This table gives lattice parameter a, formation energy and density for 8 crystals of space group Pm-3m that contain sulfur. Calculations done in SIESTA at the AM05 level. Not computed: mean atomic mass. It is fixed by the formula.

```
crystal  a (Å)  formation energy (eV/atom)  density (g/cm³)  mean atomic mass (u)
BaCa3S4   5.90                       -2.11            3.121                  48.2
Li8SeS3   5.80                       -1.29            1.960                  19.2
Ca3SnS    5.25                       -1.19            3.116                  54.2
K8SeS3    7.49                       -1.16            1.928                  40.7
Na8SeS3   6.63                       -1.08            2.043                  29.9
Ca3GeS    5.19                       -1.01            2.665                  45.0
Ca3SiS    5.17                       -0.88            2.163                  36.1
Ag8SeS3   6.20                        0.04            7.226                  86.5
```

For formation energy, Ag8SeS3 is at the top with 0.04 eV/atom and BaCa3S4 at the bottom with -2.11 eV/atom. In this table, formation energy does not track mean atomic mass in any visible way. One element changes down a group: Ca3SiS -0.88 eV/atom, Ca3GeS -1.01 eV/atom, Ca3SnS -1.19 eV/atom. Formation energy falls at each step.